Computed mean nearest-neighbour distance and density for crystals of space group Pmm2 that contain nitrogen

We report here the mean nearest-neighbour distance and density of 13 crystals of space group Pmm2 that contain nitrogen, as calculated at the PBE level in GPAW. It should be borne in mind that the mean atomic mass is determined by the formula and not by the calculations. As volumes from PBE usually exceed the measured values slightly, the resulting densities are expected to be slightly low.

| crystal | mean nearest-neighbour distance (Å) | mean atomic mass (u) | density (g/cm³) |
|---|---|---|---|
| BP2N | 1.84 | 21.69 | 3.357 |
| AlGaPN | 2.09 | 35.42 | 3.743 |
| B4As3N | 1.84 | 35.25 | 4.971 |
| B4Sb3N | 1.93 | 52.82 | 5.872 |
| In4SbAsN2 | 2.38 | 85.50 | 6.117 |
| In4SbN3 | 2.28 | 77.88 | 6.600 |
| TiMoN2 | 2.15 | 42.96 | 7.225 |
| ZrHf2TiN4 | 2.23 | 69.01 | 10.058 |
| WMoSiN | 2.27 | 80.47 | 10.342 |
| Hf2SN | 2.41 | 100.76 | 11.304 |
| TaNbN2 | 2.23 | 75.47 | 11.492 |
| Ta3NbN4 | 2.23 | 86.47 | 13.152 |
| TaWCN | 2.20 | 97.70 | 15.047 |

At 15.047 g/cm³, the density of TaWCN is the highest in the set. The lowest value, 3.357 g/cm³, belongs to BP2N. The mean atomic mass and the density broadly increase together across the table. This tendency is not without exceptions. In4SbAsN2 has a higher mean atomic mass than ZrHf2TiN4 (85.50 u against 69.01 u), yet its density is lower (6.117 g/cm³ against 10.058 g/cm³). Its heavier atoms notwithstanding, In4SbAsN2 is less dense than ZrHf2TiN4. This follows from the greater room each atom occupies in In4SbAsN2: 23.211 Å³, against 11.393 Å³. Crystals that contain tantalum, of which there are 3, show a mean density of 13.230 g/cm³, against 6.959 g/cm³ for the rest of the table.